**Table of mean nearest-neighbour distance, density and band gap for crystals that contain cadmium**

The following table covers 11 crystals that contain cadmium. Their mean nearest-neighbour distance, density and band gap are not measured values but results of PBEsol calculations that I carried out with VASP. Unlike the other columns, the mean atomic mass was not calculated but derived from the formula of each crystal.

| crystal | structure | mean nearest-neighbour distance (Å) | density (g/cm³) | band gap (eV) | mean atomic mass (u) |
|---|---|---|---|---|---|
| CsCdI2Br | P4/mmm | 3.0875 | 5.03 | 0.000 | 116 |
| ZnCd3Se4 | Pc | 2.5389 | 5.59 | 0.615 | 90 |
| Zn3CdTe4 | Pmm2 | 2.6522 | 5.77 | 0.995 | 102 |
| Mg3Cd2O5 | I4/mmm | 2.1604 | 5.62 | 0.813 | 38 |
| Li2CdGeO4 | Pmn2_1 | 1.8665 | 4.67 | 2.477 | 33 |
| LiIn2Cd | F-43m | 3.0565 | 6.59 | 0.000 | 87 |
| ZnCdP4 | F222 | 2.3013 | 4.22 | 0.849 | 50 |
| BaLaCd4 | F-43m | 3.2124 | 7.51 | 0.000 | 121 |
| SrCd2Si2 | I4/mmm | 2.7104 | 5.58 | 0.000 | 74 |
| La2CdPtGe2 | P-6m2 | 2.7587 | 8.56 | 0.000 | 122 |
| Mg2ZnCd2O5 | Cm | 2.0134 | 5.18 | 0.825 | 42 |

As a tendency, the mean atomic mass and the mean nearest-neighbour distance rise together: the crystals whose mean atomic mass is higher are mostly those whose mean nearest-neighbour distance is larger. ZnCd3Se4 does not fit this tendency: its mean atomic mass is higher than that of SrCd2Si2 (90 u against 74 u), yet its mean nearest-neighbour distance is smaller (2.5389 Å against 2.7104 Å).

Band gaps calculated with PBEsol are usually smaller than measured ones.